### Work function and density of states near the Fermi level of films with (010) faces that contain silicon

The following 9 films with (010) faces that contain silicon were calculated with PBE in VASP, and the table reports their work function and density of states near the Fermi level. All calculations start from structures relaxed with PBEsol.

```
crystal                crystal structure                     film  work function (eV)  DOS within 0.2 eV of the Fermi level (states/eV per atom)
WMoSi4(010)                         Cmmm                   15.6 Å                4.46                                                       0.30
ZrTiSi2(010)                      P2_1/m                    5.5 Å                3.87                                                       0.54
TiPdSi2(010)                      P2_1/m                    5.3 Å                4.47                                                       0.64
PtSi(010)                           Pnma                    7.2 Å                4.87                                                       0.37
TiSiGe(010)                         C2/c                    8.4 Å                4.44                                                       0.58
TaW3Si8(010)                        Cmmm                    7.9 Å                4.41                                                       0.60
La3Sc2Pt10Si5Ge5(010)                  –  11 Å, Sc at the surface                4.46                                                       0.52
TiMoSi2(010)                      P2_1/m                    8.0 Å                4.50                                                       0.81
Pd2SiGe(010)                      Pmc2_1                    6.2 Å                4.25                                                       0.47
```

Among the crystals listed, TiMoSi2(010) has the highest density of states near the Fermi level, at 0.81 states/eV per atom, while WMoSi4(010) has the lowest, at 0.30 states/eV per atom. The work function and the density of states near the Fermi level appear to be unrelated for the crystals considered here.